Computed band gaps of crystals of space group P4/mmm that contain oxygen

We calculated the band gaps of 8 crystals of space group P4/mmm that contain oxygen with G0W0@HSE06. The calculations were run in VASP, and the results are collected in the table below. Before these calculations, the structures had been relaxed with another method, HSE06. Unlike the other columns, the mean atomic mass was not calculated but simply taken from the formula. Calculations of this kind do not show whether all of these crystals can be made. Some of them exist only on paper.

```
crystal    mean atomic mass (u)  band gap (eV)
KNaNb2O6                   34.4          3.110
LaYAl2O6                   37.8          5.145
ZrGe2SnO6                  45.1          2.153
SrCaSn2O6                  46.1          4.141
Sr2ZrSnO6                  48.1          5.109
CaSn2PbO6                  58.1          3.882
Ba2HfTiO6                  59.7          3.379
ZrSnPb2O6                  72.0          3.375
```

No clear connection between the band gap and the mean atomic mass can be seen in these data. Among these crystals the band gap is largest for LaYAl2O6 and smallest for ZrGe2SnO6, with values of 5.145 eV and 2.153 eV.